This table holds the minimum direct gaps that I calculated for 10 crystals that contain sulfur. The calculations were done with PBEsol0 in VASP 6.6.1. I took the crystal structures from a previous relaxation with PBEsol. The mean atomic mass is not a result of the calculations. It follows directly from the formula.

| crystal | minimum direct gap (eV) | mean atomic mass (u) |
|---|---|---|
| RbLiS (P4/nmm) | 4.70 | 41 |
| TiSO5 (Pnma) | 4.41 | 23 |
| AlGaP2S8 (C2) | 4.08 | 35 |
| BeCdSeS (R3m) | 3.57 | 58 |
| ZnCdSeS (R3m) | 2.79 | 72 |
| Li2HgSnSe3S (Cm) | 2.41 | 75 |
| InAgSeS (Cc) | 1.71 | 83 |
| Pb2TeS (R-3m) | 1.41 | 144 |
| NaLiTa2S6 (R32) | 1.07 | 58 |
| Hg2TeS (P-4m2) | 0.57 | 140 |

As a rule, the minimum direct gap is smaller where the mean atomic mass is higher, though not in every case. This does not hold for Li2HgSnSe3S and NaLiTa2S6. Although Li2HgSnSe3S has the higher mean atomic mass (75 u against 58 u), its minimum direct gap of 2.41 eV is larger than that of NaLiTa2S6, 1.07 eV. Of all the crystals, RbLiS has the largest minimum direct gap, at 4.70 eV, and Hg2TeS has the smallest, at 0.57 eV.